### Band gaps of crystals that contain hydrogen

The table below lists the band gaps of 8 crystals that contain hydrogen, calculated with HSE06@PBE in GPAW 26.7.0. The crystal structures were relaxed beforehand with another method, PBE. Mean atomic masses were taken from the formulas, not from the calculations.

```
crystal	structure	band gap (eV)	mean atomic mass (u)
SrGaSnH	P3m1	0.88	69
Li4H3ClO3	P2_1/m	6.41	10
PH4F	P6_3mc	7.19	9
AlH3Se3	P2_12_12_1	2.44	38
TaHO2	P4/mmm	2.79	53
CsRbP2H4O8	Pm	6.77	26
Tl2HCl	P4/mbm	1.39	111
CdHSCl	P6_3mc	3.53	45
```

Among these crystals, SrGaSnH has the smallest band gap (0.88 eV) and PH4F the largest (7.19 eV). Crystals with a larger band gap mostly have a lower mean atomic mass. AlH3Se3 and TaHO2 break the rule: TaHO2 has a larger band gap (2.79 eV against 2.44 eV) and still a higher mean atomic mass (53 u against 38 u). The 3 crystals that contain oxygen have a mean band gap of 5.32 eV, the others one of 3.09 eV.